**Gap between filled and empty levels and defect formation energy computed for a set of point defects in crystals that contain selenium**

The table lists the gap between filled and empty levels and defect formation energy of 8 point defects in crystals that contain selenium, calculated with PBEsol in GPAW 26.7.0.

| crystal | crystal structure | defect | gap between filled and empty levels (eV) | defect formation energy (eV) |
|---|---|---|---|---|
| Cd2SeS | P3m1 | Cu interstitial, cell of 37 atoms | 0.00 | 1.74 |
| GeSe | R3m | Cu interstitial, cell of 33 atoms | 0.00 | 1.36 |
| Ge5SnSe6 | Pm | Se vacancy (site 2 of 4), cell of 23 atoms | 0.00 | 2.19 |
| CdPbTeSe | R3m | Pb vacancy, +3% biaxial strain in the (0001) plane, cell of 27 atoms | 0.00 | 1.67 |
| BiSbTe2Se | P1 | Bi-on-Se antisite (3-fold site), cell of 30 atoms | 0.00 | 0.87 |
| BiSb3Se6 | – | Bi-on-Sb antisite (site 1 of 3), sheet, cell of 20 atoms | 0.58 | −0.30 |
| ZrHf3Si4Se2S2 | I4mm | Se-on-S antisite, cell of 48 atoms | 0.00 | 0.51 |
| Hf2Sn2SeS7 | Cm | Se-on-S antisite (site 1 of 5), cell of 24 atoms | 0.08 | 0.39 |

At 2.19 eV, the Se vacancy in Ge5SnSe6 showed the highest defect formation energy of the table. The Bi-on-Sb antisite in BiSb3Se6 showed the lowest defect formation energy, at −0.30 eV. Crystals with a higher defect formation energy mostly had a smaller gap between filled and empty levels.

The defects were neutral, and their energies were for atoms exchanged with the pure elements.